Drude plasma energy, c-axis product of resistivity and mean free path and Fermi velocity of crystals of three elements from calculation

Calculations with PBE in SIESTA 5.4.2 supplied the Drude plasma energy, c-axis product of resistivity and mean free path and Fermi velocity shown here for 6 crystals of three elements. Mean atomic mass is not a calculated result but follows from the chemical formula.

| crystal | structure | Drude plasma energy (eV) | c-axis product of resistivity and mean free path (×10⁻¹⁶ Ω m²) | mean atomic mass (u) | mean Fermi velocity (×10⁵ m/s) |
|---|---|---|---|---|---|
| SrCdSi | P-6m2 | 2.8 | 33.512 | 76.0 | 4.1 |
| LiTiS2 | P-3m1 | 3.7 | 66.658 | 29.7 | 3.5 |
| WSiC2 | P3m1 | 3.7 | 19.376 | 59.0 | 4.6 |
| TaSiC2 | P3m1 | 3.8 | 12.702 | 58.3 | 3.3 |
| SrAlSi | P-6m2 | 4.0 | 26.467 | 47.6 | 5.8 |
| ZrWN | P3m1 | 4.9 | 12.607 | 96.4 | 6.1 |

In general, a higher Drude plasma energy goes with a smaller c-axis product of resistivity and mean free path in this table. Consider LiTiS2 and SrCdSi. Although the Drude plasma energy of LiTiS2 is higher (3.7 eV against 2.8 eV), its c-axis product of resistivity and mean free path is larger: 66.658 ×10⁻¹⁶ Ω m² against 33.512 ×10⁻¹⁶ Ω m².